### Calculated Fermi velocity and density of states near the Fermi level of crystals of space group R3m

The table lists the Fermi velocity and density of states near the Fermi level of 10 crystals of space group R3m, calculated with optB88-vdW in CP2K. Geometries come from an earlier relaxation with PBEsol. The mean atomic mass is not a calculated result. It follows from the formula.

```
crystal   mean atomic mass (u)  mean Fermi velocity (×10⁵ m/s)  DOS within 0.2 eV of the Fermi level (states/eV per atom)
YZrHCl                      54                             1.6                                                      1.080
MoSiC2                      37                             3.1                                                      0.399
TaSiC2                      58                             3.6                                                      0.388
Hg2PCl                     117                             3.8                                                      0.156
HfTiSiN                     67                             4.7                                                      0.546
Hg2PH                      108                             5.0                                                      0.326
Hg2PF                      113                             5.3                                                      0.217
WMoC                        97                             5.7                                                      0.499
SrHfBiSb                   149                             6.1                                                      0.226
TaNbCN                      75                             7.8                                                      0.290
```

Hg2PCl sits at the bottom in density of states near the Fermi level with 0.156 states/eV per atom. YZrHCl sits at the top with 1.080 states/eV per atom. In most cases, the density of states near the Fermi level is lower where the mean atomic mass is higher. One case against the trend: for HfTiSiN the mean atomic mass is 67 u and the density of states near the Fermi level is 0.546 states/eV per atom, for MoSiC2 the mean atomic mass is 37 u and the density of states near the Fermi level is 0.399 states/eV per atom. The higher mean atomic mass here comes with the higher density of states near the Fermi level. WMoC compared with TaSiC2 is an exception too. Although the mean atomic mass of WMoC is higher (97 u against 58 u), its density of states near the Fermi level is higher: 0.499 states/eV per atom against 0.388 states/eV per atom.